## A table of formation energy and mean nearest-neighbour distance for crystals of three elements

Below are the formation energy and mean nearest-neighbour distance of 18 crystals of three elements. Each value comes from a PET-OMat-S calculation carried out in UPET 0.3.1.

```
crystal       structure  formation energy (eV/atom)  mean nearest-neighbour distance (Å)
NaSrHg2         Heusler                     −0.3813                                 3.39
Na2CdPb           F-43m                     −0.1433                                 3.25
LuPtSb     half-Heusler                     −1.1945                                 2.83
Ga2HgAs2           Cmmm                      0.1007                                 2.72
Al4NiAu            Cccm                     −0.3394                                 2.56
AlIn2As3         Cmc2_1                     −0.3111                                 2.55
Co3Ni2Ru3          Pmm2                      0.1305                                 2.52
Pd2SiGe            P2_1                     −0.3739                                 2.51
TiVSi               R3m                     −0.0891                                 2.44
Al2Ga3P5             Cm                     −0.5039                                 2.38
BaMoS4           I4_1/a                     −1.0099                                 2.37
Ti3CoSi8          Pm-3m                     −0.1356                                 2.34
NaCu4S4           P-3m1                     −0.3751                                 2.30
MgSc2C2           P-6m2                      0.0974                                 2.20
BaV2C2             P4mm                     −0.1207                                 2.16
TaCr4C5            R-3m                      0.0204                                 2.07
Sc3NiC4            Immm                     −0.4920                                 1.87
Al3As3N8             Pm                     −0.1562                                 1.83
```

The formation energy ranges from −1.1945 eV/atom for LuPtSb up to 0.1305 eV/atom for Co3Ni2Ru3. Sorting the crystals by formation energy leaves their mean nearest-neighbour distance without any recognisable pattern. For NaSrHg2 and Pd2SiGe, the formation energies nearly agree at −0.3813 eV/atom and −0.3739 eV/atom, while the mean nearest-neighbour distances, 3.39 Å and 2.51 Å, are clearly apart.